Effective hole mass, effective electron mass and band gap across crystals that contain nitrogen

Let me start with what is in the table: 9 crystals that contain nitrogen and their effective hole mass, effective electron mass and band gap, each value from a FLEUR calculation with PW91. For the structures, we used ones already relaxed with PBEsol, a separate method from the one used here.

| crystal | hole mass (mₑ) | electron mass (mₑ) | band gap (eV) |
|---|---|---|---|
| ScBN2 (P-4m2) | 1.313 | 0.7 | 0.62 |
| BaSnNCl (R3m) | 0.782 | 0.4 | 1.53 |
| YGaN2 (R-3m) | 0.695 | 0.4 | 1.55 |
| Al2GaBN4 (Pm) | 0.691 | 0.3 | 3.74 |
| BN (zinc blende) | 0.524 | 0.4 | 4.52 |
| Y3Sc2InN6 (P2/m) | 0.479 | 0.3 | 0.57 |
| YInN2 (P-3m1) | 0.454 | 0.3 | 0.83 |
| InAlN2 (P3m1) | 0.424 | 0.2 | 1.00 |
| InAlN2 (P-4m2) | 0.355 | 0.2 | 1.18 |

- Of all the crystals here, ScBN2 gives the largest effective hole mass, 1.313 mₑ, and InAlN2 (P-4m2) the smallest effective hole mass, 0.355 mₑ.
- As a rough rule in this table, a larger effective hole mass goes along with a larger effective electron mass, with some exceptions.
- One exception is Al2GaBN4 against BN: Al2GaBN4 has the larger effective hole mass (0.691 mₑ against 0.524 mₑ), yet its effective electron mass is smaller, 0.3 mₑ against 0.4 mₑ.